# Crystals that contain lead: maximum zone-centre phonon frequency without LO shift, elastic constant C11 and Debye temperature

In this section we look at 10 crystals that contain lead, whose maximum zone-centre phonon frequency without LO shift, elastic constant C11 and Debye temperature were calculated with SevenNet-l3i5 in SevenNet and are given in the table below.

```
crystal            structure  max. phonon at Γ, no LO shift (cm⁻¹)  C11 (GPa)  elastic Debye temperature (K)
RbPbI3      cubic perovskite                                    69      45.02                            110
CsPbBrCl2             P4/mmm                                   105      44.54                            138
SnPb4Se5              I4/mmm                                   134      73.15                            181
MgPbTeSe                 R3m                                   190      70.23                            190
SiGePb2O8                I-4                                   807     214.07                            276
Sr2TiPbO6               P4mm                                   793     152.51                            302
BaSrPb2O6             P4/mmm                                   577     204.01                            358
Nb3SnPb2O9            P4/mmm                                   538     304.80                            377
BaHf2PbO6             P4/mmm                                   710     307.57                            420
SrHf2PbO6             P4/mmm                                   734     326.76                            434
```

Of the crystals in the table, SrHf2PbO6 has the highest Debye temperature, 434 K, and RbPbI3 the lowest, 110 K. On the whole, crystals with a higher elastic constant C11 also tend to have a higher Debye temperature, although the trend is not without exceptions. Looking closely, RbPbI3 and CsPbBrCl2 do not fit the pattern. The elastic constant C11 is 45.02 GPa for RbPbI3 and 44.54 GPa for CsPbBrCl2, while the Debye temperature is 110 K for RbPbI3 and 138 K for CsPbBrCl2, so the Debye temperature of RbPbI3 is lower. For the 6 crystals that contain oxygen, the mean Debye temperature is 361 K, and for all the others it is 155 K.